Below are 7 crystals that contain carbon with their mean nearest-neighbour distance, density, degree of spin polarisation near the Fermi level and maximum atomic spin moment. All values were calculated with PBEsol using VASP.

```
crystal	structure	mean nearest-neighbour distance (Å)	density (g/cm³)	degree of spin polarisation (%)	max. spin moment of an atom (μB)
Mn4Co4CN	P4/mmm	2.00	7.797	26.5	2.16
CrMoCN	P3m1	2.07	7.983	49.3	0.92
ErZrC2	R-3m	2.37	8.593	75.4	2.81
LaPrCF	R3m	2.55	7.305	84.0	1.81
ErVC2	R-3m	2.18	9.006	85.9	2.71
ErTaC2	R-3m	2.28	12.436	89.5	2.73
ErNbC2	R-3m	2.28	9.477	89.5	2.73
```

On average, the degree of spin polarisation near the Fermi level is 85.1 % for the 4 crystals that contain erbium and 53.3 % for the rest. The degree of spin polarisation near the Fermi level and the density mostly move together, so a higher degree of spin polarisation near the Fermi level usually means a higher density. Compare LaPrCF with CrMoCN. Although the degree of spin polarisation near the Fermi level of LaPrCF is higher (84.0 % against 49.3 %), its density is lower, at 7.305 g/cm³ against 7.983 g/cm³.